### A look at formation energies across crystals of space group Cmmm

Below you'll find the formation energies of 12 crystals of space group Cmmm. Everything was calculated in VASP at the r2SCAN level. The mean atomic mass is fixed by the formula alone and isn't an output of the calculations.

```
crystal    formation energy (eV/atom)  mean atomic mass (u)
HfGeO4                        −2.8020                    53
HfSiO4                        −3.2241                    45
NaTa2O5                       −2.8513                    58
Cd6Te5Se                      −0.4217                   116
ScNi2Pt3                      −0.5473                   125
HfSnO4                        −2.8929                    60
TiNbRu2O8                     −2.1745                    39
TiAl5Ru6                      −0.7747                    66
TiNb3O8                       −2.9527                    38
ZnGa2As2                       0.1471                    71
NaNb2O5                       −2.7656                    36
CaCu2Pt3                      −0.5056                   125
```

Roughly speaking, crystals with a higher mean atomic mass tend to have a higher formation energy too. HfSnO4 and TiNbRu2O8 don't follow the trend. The mean atomic mass of HfSnO4 is 60 u, that of TiNbRu2O8 39 u, yet HfSnO4 has the lower formation energy: −2.8929 eV/atom against −2.1745 eV/atom.

There's a further exception with NaNb2O5 and HfSiO4. The mean atomic mass of HfSiO4 (45 u) is higher than that of NaNb2O5 (36 u), and yet the formation energy of HfSiO4, −3.2241 eV/atom, is lower than that of NaNb2O5, −2.7656 eV/atom. If you split off the 7 crystals that contain oxygen, their average formation energy is −2.8090 eV/atom, compared with −0.4204 eV/atom for the others.